Log entry, point defects in crystals that contain copper: change in volume per atom, distance to the site's neighbours and density of states near the Fermi level

We ran PBEsol calculations in the unnamed code on 10 point defects in crystals that contain copper and collected their change in volume per atom, distance to the site's neighbours and density of states near the Fermi level in the table below.

| crystal | crystal structure | defect | change in volume (%) | mean distance to neighbours (Å) | DOS within 0.4 eV of the Fermi level (states/eV per atom) |
|---|---|---|---|---|---|
| Al3Cu2Ru | Pmma | Fe-doped, cell of 24 atoms | -0.51 | 2.708 | 0.34 |
| ThCu2 | P6/mmm | 8.33% Co | -0.17 | 2.529 | 0.75 |
| FeNiCu | P3m1 | Mn-doped, cell of 27 atoms | 0.00 | 2.495 | 0.90 |
| Al5Cu3Ru2 | C2/m | 20% Ge | 0.46 | 2.744 | 0.29 |
| CuPd2Sn | Pmmm | 6.25% Au | 0.67 | 2.826 | 0.46 |
| Ni2CuAuSn4 | P2/m | Ga-doped, cell of 32 atoms | 2.07 | 2.708 | 0.40 |
| Sr2Cu3O5 | Cmmm | S-doped, cell of 40 atoms | 2.67 | 2.085 | 0.28 |
| Al2Cu | I4/mcm | 25% V | 2.97 | 2.568 | 0.52 |
| Cu3AsS4 | Pmn2_1 | I-doped, cell of 32 atoms | 3.33 | 2.695 | 0.40 |
| Al3NiCuPt | R3m | 25% Pb | 3.69 | 2.740 | 0.48 |

Knowing the density of states near the Fermi level of a crystal here does not tell you much about its distance to the site's neighbours. No crystal in the table has a density of states near the Fermi level above that of Mn-doped FeNiCu (0.90 states/eV per atom) or below that of S-doped Sr2Cu3O5 (0.28 states/eV per atom).